**Values of elastic constant C33, elastic constant C12, shear modulus and minimum optical phonon frequency for crystals of space group R-3m**

Calculations with PET-OMAD-S, performed in UPET, provide the elastic constant C33, elastic constant C12, shear modulus and minimum optical phonon frequency of the 17 crystals of space group R-3m shown below.

```json
[
  {"crystal": "Ta4VC5", "C33 (GPa)": 458, "C12 (GPa)": 173.14, "shear modulus (GPa)": 168, "min. optical phonon at Γ (cm⁻¹)": 81.72},
  {"crystal": "Hf5C2N3", "C33 (GPa)": 428, "C12 (GPa)": 130.39, "shear modulus (GPa)": 167, "min. optical phonon at Γ (cm⁻¹)": 78.12},
  {"crystal": "YAlN2", "C33 (GPa)": 423, "C12 (GPa)": 152.47, "shear modulus (GPa)": 94, "min. optical phonon at Γ (cm⁻¹)": 160.42},
  {"crystal": "GaAgO2", "C33 (GPa)": 419, "C12 (GPa)": 84.61, "shear modulus (GPa)": 46, "min. optical phonon at Γ (cm⁻¹)": 80.09},
  {"crystal": "CuRhO2", "C33 (GPa)": 415, "C12 (GPa)": 117.33, "shear modulus (GPa)": 36, "min. optical phonon at Γ (cm⁻¹)": 127.61},
  {"crystal": "Nb5C2N3", "C33 (GPa)": 405, "C12 (GPa)": 176.66, "shear modulus (GPa)": 129, "min. optical phonon at Γ (cm⁻¹)": 85.80},
  {"crystal": "LiHF2", "C33 (GPa)": 205, "C12 (GPa)": 20.45, "shear modulus (GPa)": 22, "min. optical phonon at Γ (cm⁻¹)": 159.52},
  {"crystal": "Ta2Nb3As5", "C33 (GPa)": 189, "C12 (GPa)": 121.35, "shear modulus (GPa)": 46, "min. optical phonon at Γ (cm⁻¹)": -42.43},
  {"crystal": "Ag2Sb", "C33 (GPa)": 128, "C12 (GPa)": 70.48, "shear modulus (GPa)": 21, "min. optical phonon at Γ (cm⁻¹)": 50.79},
  {"crystal": "ZnPbSe2", "C33 (GPa)": 104, "C12 (GPa)": 52.75, "shear modulus (GPa)": 20, "min. optical phonon at Γ (cm⁻¹)": 38.36},
  {"crystal": "ZrSn3S8", "C33 (GPa)": 82, "C12 (GPa)": 23.53, "shear modulus (GPa)": 28, "min. optical phonon at Γ (cm⁻¹)": 43.98},
  {"crystal": "CdSn3Se4", "C33 (GPa)": 75, "C12 (GPa)": 40.33, "shear modulus (GPa)": 20, "min. optical phonon at Γ (cm⁻¹)": 47.52},
  {"crystal": "KLuS2", "C33 (GPa)": 68, "C12 (GPa)": 35.24, "shear modulus (GPa)": 19, "min. optical phonon at Γ (cm⁻¹)": 92.54},
  {"crystal": "HgPbTe2", "C33 (GPa)": 63, "C12 (GPa)": 39.15, "shear modulus (GPa)": 12, "min. optical phonon at Γ (cm⁻¹)": 48.27},
  {"crystal": "Ba2CuIO2", "C33 (GPa)": 61, "C12 (GPa)": 35.36, "shear modulus (GPa)": 13, "min. optical phonon at Γ (cm⁻¹)": 39.28},
  {"crystal": "K4ZnP2", "C33 (GPa)": 43, "C12 (GPa)": 11.25, "shear modulus (GPa)": 8, "min. optical phonon at Γ (cm⁻¹)": 49.73},
  {"crystal": "Na4TlBrCl4", "C33 (GPa)": 39, "C12 (GPa)": 12.45, "shear modulus (GPa)": 13, "min. optical phonon at Γ (cm⁻¹)": 32.02}
]
```

The highest elastic constant C12 belongs to Nb5C2N3 (176.66 GPa), the lowest to K4ZnP2 (11.25 GPa). A higher shear modulus tends to go with a higher elastic constant C12, although the relation is not strict.

Against this tendency, the elastic constant C12 of LiHF2 is lower than that of HgPbTe2, 20.45 GPa as opposed to 39.15 GPa, even though LiHF2 has the higher shear modulus of the two (22 GPa as opposed to 12 GPa). For the 3 crystals that contain carbon, the mean elastic constant C12 comes to 160.06 GPa, whereas the other crystals average 58.34 GPa. Negative entries in the phonon frequency table represent imaginary frequencies. Such frequencies show that the structure is unstable in the form given.